**Calculated maximum atomic spin moment, band gap and formation energy for crystals of space group P2/c**

For 8 crystals of space group P2/c, maximum atomic spin moment, band gap and formation energy were calculated with PBEsol, using VASP 6.6.1. The results are collected below. Mean atomic mass follows from the formula alone and is not a result of the calculations.

```
crystal	mean atomic mass (u)	max. spin moment of an atom (μB)	band gap (eV)	formation energy (eV/atom)
FeNiB2	34.04	0.316	0.00	-0.3924
CuWO4	51.90	0.602	0.00	-1.6288
Co8PdRu	67.90	1.636	0.00	0.1227
Co4PdPt2Ir	115.57	1.864	0.00	0.0406
Fe3Co3Ni2	57.72	2.495	0.00	0.0196
FeCo	57.39	2.526	0.00	0.0268
NdTaO4	64.86	2.811	0.36	-3.2698
GdTaO4	67.03	6.784	3.48	-3.3353
```

Formation energy and band gap mostly change in opposite directions, with higher formation energies going along with smaller band gaps.